## Computed net spin moments per atom for crystals that contain iron

For 11 crystals that contain iron I calculated net spin moments per atom with WC. The runs were done in FLEUR, and the results are in the table. Before these calculations, all crystal structures were relaxed with LDA. Note on the mass column: it is determined by the formula and involves no calculation.

```
crystal    structure  mean atomic mass (u)  net moment per atom (μB)
FeO            I-4m2                  35.9                      0.00
MnAlFe2      Heusler                  48.4                      0.00
Fe7Ni           C2/m                  56.2                      1.90
Fe7Co          Im-3m                  56.2                      2.09
Fe2Ni         I4/mmm                  56.8                      1.71
Fe2Ni9Pt      P4/mmm                  69.6                      0.93
Fe7Pt          Im-3m                  73.2                      2.19
FeRh            Cmmm                  79.4                      1.59
Fe3Ni3Pt2       P4mm                  91.7                      1.34
Fe2Pd9Pt      P4/mmm                 105.4                      0.76
HfTa2Fe       P4/mmm                 149.1                      0.13
```

There is no discernible trend of mean atomic mass with net spin moment per atom among these entries.